# Elastic constant C33, density, formation energy and Debye temperature of crystals that contain copper, as calculated

Each row is one of 10 crystals that contain copper, and the columns give the elastic constant C33, density, formation energy and Debye temperature. The numbers are calculated, using MACE-MPA-0 as implemented in MACE 0.3.16.

| crystal | C33 (GPa) | density (g/cm³) | formation energy (eV/atom) | elastic Debye temperature (K) |
|---|---|---|---|---|
| CuSiO3 (R3c) | 358.77 | 5.29 | -1.712 | 702.82 |
| CuRu3 (P-6m2) | 410.65 | 11.24 | 0.155 | 461.58 |
| MnNi4Cu3 (I4/mmm) | 215.19 | 8.52 | -0.015 | 433.02 |
| Hf2AlCuO6 (R3) | 244.97 | 8.00 | -2.913 | 432.53 |
| Al2NiCu (P4/mmm) | 162.49 | 5.86 | -0.431 | 424.80 |
| AlCoCu2 (R3m) | 260.31 | 7.27 | -0.021 | 388.64 |
| Zn2CdCu2O5 (R3m) | 189.78 | 5.76 | -1.013 | 295.59 |
| Ta3Cu4 (I4/mmm) | 202.25 | 12.85 | 0.060 | 262.21 |
| CuCl (wurtzite) | 61.02 | 4.10 | -0.477 | 186.69 |
| MnCuHg2 (P4/mmm) | 92.44 | 12.22 | 0.241 | 167.45 |

- Of all the crystals here, CuRu3 has the highest elastic constant C33, at 410.65 GPa, and CuCl has the lowest, at 61.02 GPa.
- If you sort by elastic constant C33, the Debye temperature tends to climb along with it. It is a tendency, not a strict rule.
- Not every pair fits. For AlCoCu2 the elastic constant C33 is 260.31 GPa and for MnNi4Cu3 it is 215.19 GPa, so AlCoCu2 is ahead there. Its Debye temperature, however, is lower: 388.64 K for AlCoCu2, 433.02 K for MnNi4Cu3.